Maximum shift of a host atom, defect formation energy and outward shift of the neighbours for oxygen vacancies

Quantum ESPRESSO calculations with PBEsol give the maximum shift of a host atom, defect formation energy and outward shift of the neighbours listed here for 11 oxygen vacancies.

\begin{tabular}{lrrrrr}
\hline
crystal & crystal structure & defect & max. shift of a host atom (Å) & defect formation energy (eV) & mean outward shift of neighbours (Å) \\
\hline
SiO2 & P6\_322 & O vacancy (site 1 of 2), cell of 35 atoms & 0.643 & 0.86 & -0.31 \\
GeSnO4 & Pnc2 & O vacancy (next to 1 Ge and 2 Sn), cell of 23 atoms & 0.387 & 3.77 & -0.07 \\
ZrHfO4 & P2\_1/m & O vacancy (site 1 of 4), cell of 23 atoms & 0.117 & 5.93 & -0.06 \\
Zr3HfO8 & Amm2 & O vacancy (site 2 of 6), cell of 23 atoms & 0.084 & 6.01 & -0.05 \\
LiAlO2 & R-3m & O vacancy, cell of 27 atoms & 0.056 & 6.87 & 0.01 \\
Ta3NbO10 & P1 & O vacancy (site 8 of 10), cell of 27 atoms & 0.122 & 6.23 & 0.01 \\
BaZr2PbO6 & Pmm2 & O vacancy (2-fold site), cell of 29 atoms & 0.583 & 5.11 & 0.05 \\
PbTiO3 & P4mm & O vacancy (next to 2 Ti), cell of 29 atoms & 0.175 & 4.95 & 0.12 \\
BaTiO3 & cubic perovskite & O vacancy, cell of 34 atoms & 0.235 & 4.97 & 0.23 \\
Zn3BeO4 & I-42m & O vacancy, cell of 31 atoms & 0.358 & 3.93 & 0.36 \\
HfWO5 & Pm & O vacancy (site 5 of 5), cell of 27 atoms & 0.540 & 3.86 & 0.36 \\
\hline
\end{tabular}

The highest defect formation energy belongs to the O vacancy in LiAlO2 (6.87 eV), the lowest to the O vacancy in SiO2 (0.86 eV). The defect formation energy and the maximum shift of a host atom tend to move in opposite directions: a higher defect formation energy mostly comes with a smaller maximum shift of a host atom. The trend fails for the O vacancy in BaZr2PbO6 against the O vacancy in Zn3BeO4. Defect formation energy: 5.11 eV and 3.93 eV. Maximum shift of a host atom: 0.583 Å and 0.358 Å. So the O vacancy in BaZr2PbO6 has the higher defect formation energy, yet its maximum shift of a host atom is larger.